**Crystals that contain cobalt and their maximum atomic spin moments**

The maximum atomic spin moments given below for 10 crystals that contain cobalt were obtained from TPSS calculations performed with Quantum ESPRESSO 7.5. The crystal structures had previously been relaxed with PBEsol. The mean atomic mass requires no calculation, being determined by the composition of each crystal.

| crystal | mean atomic mass (u) | max. spin moment of an atom (μB) |
|---|---|---|
| FeCoNiPt (Pmmm) | 92.1 | 3.02 |
| FeCo (P2_1/m) | 57.4 | 2.68 |
| Cs6ZnCoCl10 (I-42m) | 70.9 | 2.40 |
| CoNiCuPt (Pmmm) | 94.1 | 2.03 |
| CoRh (Cmcm) | 80.9 | 1.97 |
| Co2Ni9Pt (P4/mmm) | 70.1 | 1.87 |
| FeCoB2 (Pmc2_1) | 34.1 | 1.20 |
| Al2CoNi (P4/mmm) | 42.9 | 0.72 |
| CoSi (CsCl type) | 43.5 | 0.68 |
| CoSi (Pmmn) | 43.5 | 0.46 |

As a rule, though not in every case, the mean atomic mass is higher for crystals whose maximum atomic spin moment is larger. FeCo and CoRh provide a counterexample. The maximum atomic spin moment of FeCo is larger (2.68 μB against 1.97 μB), but the mean atomic mass of FeCo is lower (57.4 u against 80.9 u). The same departure from the trend is seen for FeCoB2 and CoSi (Pmmn): the maximum atomic spin moment is larger for FeCoB2 (1.20 μB) than for CoSi (Pmmn) (0.46 μB), but the mean atomic mass of FeCoB2 (34.1 u) is lower than that of CoSi (Pmmn) (43.5 u). The 3 crystals that contain platinum have a mean maximum atomic spin moment of 2.31 μB, compared with 1.44 μB for the remainder.

Calculations of this kind do not show whether all of these crystals can be made, and some of them exist only on paper.